# Table of Poisson's ratio and lattice parameter a for crystals of the ReO3 type

We calculated the Poisson's ratio and lattice parameter a of 7 crystals of the ReO3 type with r2SCAN, using the unnamed plane-wave code, and list them in the following table.

```
crystal	Poisson's ratio	a (Å)
OsO3	0.2868	3.729
TcO3	0.2710	3.733
ReO3	0.2764	3.747
Cu3N	0.3563	3.787
MoO3	0.2736	3.790
WO3	0.2718	3.796
Na3P	0.2956	5.485
```

Within these crystals, the Poisson's ratio gives little guide to the lattice parameter a. The Poisson's ratio is highest for Cu3N, at 0.3563, and lowest for TcO3, at 0.2710.